## Crystals of three elements and their calculated effective hole mass and band gap

Calculations with GPAW at the GLLB-SC level yielded the effective hole mass and band gap reported below for 11 crystals of three elements. Structural relaxation preceded these calculations and was done with PBE+D3(BJ). The mean atomic mass requires no calculation, as it is fixed by the chemical formula.

```
crystal   structure  hole mass (mₑ)  band gap (eV)  mean atomic mass (u)
Ti2CO2        I-4m2           2.505          1.941                  27.9
Pd3P2S8       P-3m1           1.535          2.509                  49.1
ZrSn4S10      P-3m1           1.156          1.968                  59.1
TiPtS4         P2/m           0.494          0.667                  61.9
HfSn2S6        C2/m           0.617          1.421                  67.6
Ga4Se3S       P-6m2           0.324          1.532                  68.5
ScAgBr4        P2/m           1.060          3.242                  78.7
ZrHfSe4        C2/m           0.414          0.714                  97.6
HfSn2Se6       C2/m           0.309          0.512                  98.9
W2Se3S       P2_1/m           0.818          1.302                 106.1
InBiSe3         R3m           0.456          1.240                 112.1
```

The largest effective hole mass in the table is found for Ti2CO2, at 2.505 mₑ, and the smallest for HfSn2Se6, at 0.309 mₑ. The effective hole mass and the band gap tend to increase together, so that crystals whose effective hole mass is larger mostly show a larger band gap. This trend does not hold for every pair, however. Of Ti2CO2 and ScAgBr4, Ti2CO2 has the larger effective hole mass (2.505 mₑ against 1.060 mₑ), yet its band gap (1.941 eV) is smaller than that of ScAgBr4 (3.242 eV). An additional exception appears for TiPtS4 and Ga4Se3S, where the larger effective hole mass belongs to TiPtS4 (0.494 mₑ, as opposed to 0.324 mₑ) even though the band gap of TiPtS4 is smaller (0.667 eV compared with 1.532 eV). The 5 crystals that contain selenium have a mean effective hole mass of 0.464 mₑ, while the remaining ones average 1.228 mₑ.